**Density and mean nearest-neighbour distance of crystals that contain tellurium**

The values in the following table, the density and mean nearest-neighbour distance of 14 crystals that contain tellurium, were obtained from PET-OMat-S calculations in UPET. The mean atomic mass needs no calculation of the crystal, since it follows from the formula alone.

| crystal | structure | density (g/cm³) | mean nearest-neighbour distance (Å) | mean atomic mass (u) |
|---|---|---|---|---|
| Pb5Te4Se | C2/m | 7.859 | 3.210 | 163 |
| MgHg4Te5 | I-4m2 | 6.667 | 2.866 | 146 |
| Cd3Hg2Te5 | R3m | 6.240 | 2.874 | 138 |
| BiSbTe2S | R3m | 6.796 | 2.987 | 124 |
| Sn2Sb2Te4Se | Cm | 5.821 | 2.912 | 119 |
| In3SbTe5Se | Cm | 5.908 | 2.890 | 118 |
| InGeSbTe4 | I-4m2 | 6.033 | 2.963 | 117 |
| ZnCd3Te4 | P-43m | 5.484 | 2.763 | 114 |
| InGe2SbTe5 | Cm | 5.659 | 2.805 | 113 |
| Na2Cd3Te4 | P-43m | 4.630 | 2.944 | 99 |
| Ti2Te3 | P-31c | 6.199 | 2.791 | 96 |
| Zr6MnTe2 | P-62m | 7.407 | 2.828 | 95 |
| MgZn2Te3 | Cmc2_1 | 4.775 | 2.700 | 90 |
| GaCuTeS | Pm | 4.499 | 2.394 | 73 |

The mean nearest-neighbour distance and the mean atomic mass largely go together: a larger mean nearest-neighbour distance usually comes with a higher mean atomic mass. Not every pair fits, however. Compared with MgHg4Te5, InGeSbTe4 has the larger mean nearest-neighbour distance, 2.963 Å against 2.866 Å, and still its mean atomic mass of 117 u is lower than the 146 u of MgHg4Te5. The comparison of Na2Cd3Te4 and Cd3Hg2Te5 gives one more exception, because Na2Cd3Te4 has the larger mean nearest-neighbour distance (2.944 Å against 2.874 Å) and still a mean atomic mass that is lower, namely 99 u for Na2Cd3Te4 compared with 138 u for Cd3Hg2Te5. Among these crystals, GaCuTeS has the smallest mean nearest-neighbour distance, 2.394 Å, and Pb5Te4Se the largest, 3.210 Å.